The table lists the effective hole mass and minimum direct gap of 9 crystals that contain sulfur, calculated with PBE in CP2K 2026.2. The structures entering these calculations are those obtained earlier by relaxation with r2SCAN+D3(BJ). The mean atomic mass is not a result of the calculations but follows directly from the formula.

```
crystal	mean atomic mass (u)	hole mass (mₑ)	minimum direct gap (eV)
WSeS (P3m1)	98.29	1.028	1.07
TiSnS4 (P3m1)	49.14	0.236	0.58
Hf3Se5S (Cm)	106.93	0.261	0.87
WMoS4 (Cm)	68.01	0.693	1.28
SiSnS4 (P3m1)	45.84	0.640	1.39
WSeS (P6_3mc)	98.29	0.731	1.69
WMoSe2S2 (Pm)	83.64	0.821	1.39
HfSeS (Cm)	96.51	0.302	1.00
TiSn2SeS5 (P3m1)	58.28	0.577	0.31
```

No crystal here exceeds WSeS (P6_3mc) in minimum direct gap, and none falls below TiSn2SeS5. Crystals with a larger minimum direct gap tend to have a larger effective hole mass as well, though not without exception. SiSnS4 and WSeS (P3m1) depart from this pattern. The minimum direct gap is larger for SiSnS4 (1.39 eV) than for WSeS (P3m1) (1.07 eV), yet the effective hole mass of SiSnS4, at 0.640 mₑ, is smaller than the 1.028 mₑ found for WSeS (P3m1). The mean minimum direct gap is 1.36 eV for the 4 crystals that contain tungsten and 0.83 eV for the others.